# Table of crystals that contain oxygen: Debye temperature and formation energy

Below, the Debye temperature and formation energy of 10 crystals that contain oxygen are shown. These values were obtained from PBE calculations in VASP.

| crystal | structure | elastic Debye temperature (K) | formation energy (eV/atom) |
|---|---|---|---|
| KHf2BiO6 | P4/mmm | 440 | −2.6382 |
| BaTi2PbO6 | Fm-3m | 532 | −2.6917 |
| K2BiSbO6 | R3 | 301 | −1.4154 |
| SiO2 | P4_12_12 | 559 | −2.8100 |
| KLaTi2O6 | Fm-3m | 654 | −3.0141 |
| AlInO3 | R3c | 600 | −2.2349 |
| Ba2GdSbO6 | Fm-3m | 431 | −2.6469 |
| Cd2SnO4 | Pbam | 344 | −1.3201 |
| Rb2TaNbO6 | Fm-3m | 588 | −2.5148 |
| CaTiO3 | cubic perovskite | 756 | −3.1033 |

Of all entries, the Debye temperature of CaTiO3 is highest (756 K). That of K2BiSbO6 is lowest (301 K). Crystals with a higher formation energy mostly have a lower Debye temperature. This is a tendency, not a strict rule. One exception is AlInO3 compared with BaTi2PbO6: AlInO3 has the higher formation energy of the two (−2.2349 eV/atom against −2.6917 eV/atom), yet its Debye temperature is higher (600 K against 532 K). Rb2TaNbO6 and Ba2GdSbO6 form a further exception. Formation energy: −2.5148 eV/atom for Rb2TaNbO6, −2.6469 eV/atom for Ba2GdSbO6. So the higher formation energy belongs to Rb2TaNbO6. Debye temperature: 588 K for Rb2TaNbO6, 431 K for Ba2GdSbO6. Against the tendency, the Debye temperature of Rb2TaNbO6 is higher.